This table covers 9 films with (001) faces. The columns give surface energy, ionisation energy and minimum direct gap, calculated with PBEsol using GPAW.

```
crystal      crystal structure    film  surface energy (J/m²)  ionisation energy (eV)  minimum direct gap (eV)
BaS2(001)                 Cmcm   9.0 Å                   0.38                     3.6                     1.38
SiO2(001)             P4_12_12  21.1 Å                   2.03                     8.1                     3.91
ScAlN2(001)           I4_1/amd   6.3 Å                   1.54                     3.9                     1.45
MgSe(001)            rock salt  10.9 Å                   0.40                     5.4                     2.32
InSe(001)                 Pnnm   4.1 Å                   0.15                     5.4                     1.29
HfO2(001)                 Pbca   5.0 Å                   1.71                     7.4                     3.17
MgSiO3(001)               C2/m  11.0 Å                   1.55                     6.2                     2.75
PbS(001)             rock salt  14.8 Å                   0.27                     4.3                     0.63
ZrTiO4(001)               C2/m  13.0 Å                   0.59                     6.7                     3.32
```

Where the surface energy is higher, the minimum direct gap is usually larger too. The tendency does not hold for MgSiO3(001) and ZrTiO4(001). MgSiO3(001) has a higher surface energy (1.55 J/m² vs. 0.59 J/m²). Its minimum direct gap is nonetheless smaller (2.75 eV vs. 3.32 eV). For the 4 crystals that contain oxygen, the mean surface energy is 1.47 J/m². For the rest it is 0.55 J/m². The highest surface energy belongs to SiO2(001). The lowest belongs to InSe(001).